Listed below are the volume per atom, density, band gap and bulk modulus of 15 crystals of four elements, as obtained from calculations at the PBEsol+U level with the unnamed plane-wave code.

```
crystal      structure  volume per atom (Å³)  density (g/cm³)  band gap (eV)  bulk modulus (GPa)
Mg3Zn2CdSe6       P31m                25.183              4.3           1.55                53.1
AlGaCu2Te4         I-4                26.998              5.6           0.97                55.4
Ca2CrWO8         I-4m2                14.201              4.3           2.82                77.7
Mg3Zn2CdO6        P31m                12.508              4.6           1.56               124.4
HfTiPb2O6         P4mm                13.393              9.1           2.39               125.1
KLaSn2O6        P4/mmm                13.364              6.4           1.50               157.3
Ba2ZrSnO6       P4/mmm                14.310              6.7           2.38               157.8
BaSrHf2O6         Cmmm                14.017              8.0           3.57               161.7
BaCaZr2O6        Fm-3m                14.203              5.3           3.23               164.8
Ba2ZrHfO6       P4/mmm                14.493              7.3           3.29               166.2
KLaZr2O6        P4/mmm                13.897              5.5           3.02               166.8
Ba2ZrTiO6       P4/mmm                13.634              6.2           2.21               168.4
BaCaHf2O6        Fm-3m                13.963              7.5           3.61               171.4
Sr2HfGeO6        Fm-3m                12.257              7.1           4.57               181.1
Sr2TiGeO6        Fm-3m                11.391              5.7           2.99               186.0
```

Of all entries, Sr2HfGeO6 has the largest band gap and AlGaCu2Te4 the smallest band gap, at 4.57 eV and 0.97 eV respectively. In the majority of cases, the crystals of larger band gap are also those of higher bulk modulus. An exception is BaSrHf2O6. Its band gap (3.57 eV) is larger than that of Ba2ZrTiO6 (2.21 eV), yet its bulk modulus, 161.7 GPa, is lower than the 168.4 GPa of Ba2ZrTiO6. Ca2CrWO8 and KLaSn2O6 likewise do not follow the tendency. Ca2CrWO8 shows the larger band gap, 2.82 eV compared with 1.50 eV for KLaSn2O6, but its bulk modulus, 77.7 GPa, is lower than the 157.3 GPa of KLaSn2O6. Of the crystals in the table, 3 contain strontium. Their band gap averages 3.71 eV, against 2.38 eV for the others. With band gap values of 1.55 eV and 1.56 eV, Mg3Zn2CdSe6 and Mg3Zn2CdO6 are almost indistinguishable in this respect, whereas their bulk modulus values, 53.1 GPa and 124.4 GPa, are clearly distinct.